### Calculated mean nearest-neighbour distance and net spin moment per atom of crystals that contain iron

Listed here are 13 crystals that contain iron together with their mean nearest-neighbour distance and net spin moment per atom, each obtained from a PBE calculation in GPAW.

```
crystal        structure  mean nearest-neighbour distance (Å)  net moment per atom (μB)
Fe7Pd               Cmmm                                 2.46                      2.15
Mn2FeCo          Heusler                                 2.46                      1.76
FeCoNi              Pmm2                                 2.47                      1.60
Fe2NiCu           P4/mmm                                 2.52                      1.50
FeCoPt2             Pmmm                                 2.68                      1.42
Cs2Fe2I3Cl3           Cm                                 2.84                      0.80
FeO2               Fd-3m                                 1.90                      0.67
FeSi         zinc blende                                 2.25                      0.58
AlGaFe2F10          C2/m                                 1.88                      0.57
FeH2SeO5            C2/c                                 1.50                      0.44
Ta2FeO6         P4_2/mnm                                 2.01                      0.44
FeCo3O8              R-3                                 1.89                      0.21
NaFeO2              C2/m                                 2.14                      0.00
```

In general, the net spin moment per atom tends to be larger where the mean nearest-neighbour distance is larger, though not in every case. For Cs2Fe2I3Cl3 (mean nearest-neighbour distance 2.84 Å, net spin moment per atom 0.80 μB) and Fe7Pd (mean nearest-neighbour distance 2.46 Å, net spin moment per atom 2.15 μB), the tendency fails: the larger mean nearest-neighbour distance belongs to Cs2Fe2I3Cl3, yet its net spin moment per atom is smaller. The 5 crystals that contain oxygen have a mean net spin moment per atom of 0.35 μB, and the others one of 1.30 μB.